**Screening of crystals that contain oxygen by Poisson's ratio and maximum zone-centre phonon frequency without LO shift**

The table below lists the Poisson's ratio and maximum zone-centre phonon frequency without LO shift of 14 crystals that contain oxygen, all calculated with SevenNet-0 in SevenNet.

| crystal | structure | Poisson's ratio | max. phonon at Γ, no LO shift (cm⁻¹) |
|---|---|---|---|
| CsKGeH6O6 | R3 | 0.38 | 3555.9 |
| MgTiO3 | C2/m | 0.31 | 823.2 |
| Bi2SeO6 | Ccce | 0.37 | 796.3 |
| Na2LiSbO4 | P-6m2 | 0.39 | 787.4 |
| SiGeSn2O8 | P2 | 0.30 | 779.3 |
| TiO2 | P4_2/mnm | 0.30 | 743.1 |
| LaCuO2 | P6_3/mmc | 0.39 | 737.4 |
| MgHfO3 | Cmce | 0.27 | 682.6 |
| LaYCu2O4 | C2/m | 0.39 | 677.5 |
| La3NbO7 | Cmmm | 0.30 | 637.4 |
| ZrNiO3 | R-3 | 0.32 | 616.6 |
| NaTi4BiO8 | R3m | 0.40 | 521.2 |
| TlAgO2 | R-3m | 0.41 | 506.0 |
| LaTiSO2 | P4/mmm | 0.33 | 405.5 |

The highest Poisson's ratio belongs to TlAgO2 and the lowest Poisson's ratio to MgHfO3, with 0.41 and 0.27 respectively. Across this set, knowing the Poisson's ratio of a crystal says little about its maximum zone-centre phonon frequency without LO shift.